### Crystals of two elements: Fermi velocity, elastic constant C44, transverse speed of sound and bulk modulus

We report calculated Fermi velocity, elastic constant C44, transverse speed of sound and bulk modulus for 8 crystals of two elements. Calculations used PBEsol in the unnamed code.

```
crystal             mean Fermi velocity (×10⁵ m/s)  C44 (GPa)  transverse speed of sound (km/s)  bulk modulus (GPa)
LiCu2 (CdI2 type)                             9.37      23.66                              2.42                  92
LiZn (Fd-3m)                                 10.16      52.07                              2.64                  48
VB (rock salt)                                4.29     104.28                              5.31                 248
AgRh3 (P4/mmm)                                4.01     120.08                              2.99                 225
RhW (WC type)                                 4.93     144.06                              2.69                 312
RuW (P4/mmm)                                  6.09     176.20                              2.99                 330
TaRh3 (Cu3Au type)                            5.36     209.92                              3.44                 293
PdRu3 (Cu3Au type)                            5.20     213.17                              3.77                 309
```

The data show a general trend of bulk modulus rising with elastic constant C44. Compared with RhW, TaRh3 has a higher elastic constant C44 (209.92 GPa against 144.06 GPa), while its bulk modulus is lower (293 GPa against 312 GPa). Another exception concerns PdRu3 and RuW. Although PdRu3 has the higher elastic constant C44 of the two (213.17 GPa against 176.20 GPa), the bulk modulus of PdRu3 is lower (309 GPa against 330 GPa). The elastic constant C44 ranges from 23.66 GPa for LiCu2 to 213.17 GPa for PdRu3.